For 10 films with (100) faces, the table gives work function and net spin moment per atom as calculated with AM05 in SIESTA. All structures come from an earlier relaxation with PBEsol, a different method.

<table>
<tr><th>crystal</th><th>crystal structure</th><th>film</th><th>work function (eV)</th><th>net moment per atom (μB)</th></tr>
<tr><td>Fe3Ni2(100)</td><td>C2/m</td><td>17.0 Å</td><td>4.2</td><td>1.818</td></tr>
<tr><td>CoRh(100)</td><td>–</td><td>8 Å, Co at the surface</td><td>4.9</td><td>1.202</td></tr>
<tr><td>RbMnTe2(100)</td><td>I-4m2</td><td>8.6 Å</td><td>3.7</td><td>0.999</td></tr>
<tr><td>Ba2Mn2Se2OF2(100)</td><td>I4/mmm</td><td>6.4 Å</td><td>2.3</td><td>0.907</td></tr>
<tr><td>CoCu(100)</td><td>C2/m</td><td>8.1 Å</td><td>4.8</td><td>0.805</td></tr>
<tr><td>NbMnO4(100)</td><td>I-4m2</td><td>7.8 Å</td><td>5.2</td><td>0.667</td></tr>
<tr><td>LaMnSi(100)</td><td>P4/nmm</td><td>10.0 Å</td><td>2.4</td><td>0.571</td></tr>
<tr><td>Nb2MnCrP2(100)</td><td>Pmn2_1</td><td>7.0 Å</td><td>3.8</td><td>0.536</td></tr>
<tr><td>Ta2FeO6(100)</td><td>P4_2/mnm</td><td>4.8 Å</td><td>4.6</td><td>0.444</td></tr>
<tr><td>LaFeGe3(100)</td><td>I4mm</td><td>6.5 Å</td><td>3.7</td><td>0.309</td></tr>
</table>

The net spin moment per atom does not follow the work function in any clear way across these crystals. Fe3Ni2(100) shows the largest net spin moment per atom here (1.818 μB), LaFeGe3(100) the smallest (0.309 μB).